## Results for crystals that contain gallium: band gap and effective electron mass

Using GPAW with LDA, we computed band gap and effective electron mass for 19 crystals that contain gallium. The values follow. These calculations use structures relaxed with r2SCAN+D3(BJ).

| crystal | band gap (eV) | electron mass (mₑ) |
|---|---|---|
| AlGa3B2N6 (Cm) | 1.616 | 0.376 |
| AlGa2InO6 (Cm) | 2.242 | 0.250 |
| Al2GaTe3 (C2/m) | 1.280 | 0.228 |
| Ga4TeSeS2 (Cm) | 0.857 | 0.165 |
| GaInS2 (C2/m) | 0.907 | 0.155 |
| GaTe (C2/m) | 0.868 | 0.154 |
| GaInSeS2 (Cmc2_1) | 1.248 | 0.153 |
| GaIn3S4 (Pm) | 0.678 | 0.140 |
| Ga4Se3S (Cm) | 0.918 | 0.128 |
| Ga6Se5S (Cm) | 0.848 | 0.118 |
| Ga3InSe3S (P3m1) | 0.517 | 0.117 |
| Ga4TeSe3 (P2/m) | 0.523 | 0.109 |
| Ga7InSe7S (P3m1) | 0.682 | 0.109 |
| Ga2TeSe (P3m1) | 0.399 | 0.109 |
| GaSe (R3m) | 0.737 | 0.103 |
| Ga3InSe4 (P3m1) | 0.478 | 0.088 |
| GaIn3Se3S (Pm) | 0.348 | 0.083 |
| Ga2InSe3 (Cm) | 0.421 | 0.082 |
| GaInSe2 (P-3m1) | 0.302 | 0.070 |

Of all entries, AlGa3B2N6 has the largest effective electron mass, at 0.376 mₑ, and GaInSe2 the smallest, at 0.070 mₑ. A larger effective electron mass mostly goes with a larger band gap. One case against the tendency is Ga3InSe3S versus GaSe: effective electron mass 0.117 mₑ against 0.103 mₑ, but band gap 0.517 eV against 0.737 eV, so the band gap of Ga3InSe3S is smaller. In a further exception, the effective electron mass of Ga4TeSeS2 is larger than that of GaInSeS2, 0.165 mₑ against 0.153 mₑ, while its band gap is smaller, 0.857 eV against 1.248 eV. For the 3 entries that contain aluminium, the mean effective electron mass comes to 0.285 mₑ, compared with 0.118 mₑ for the rest.

These calculations say nothing about whether all of the crystals can be made. Some are known only on paper.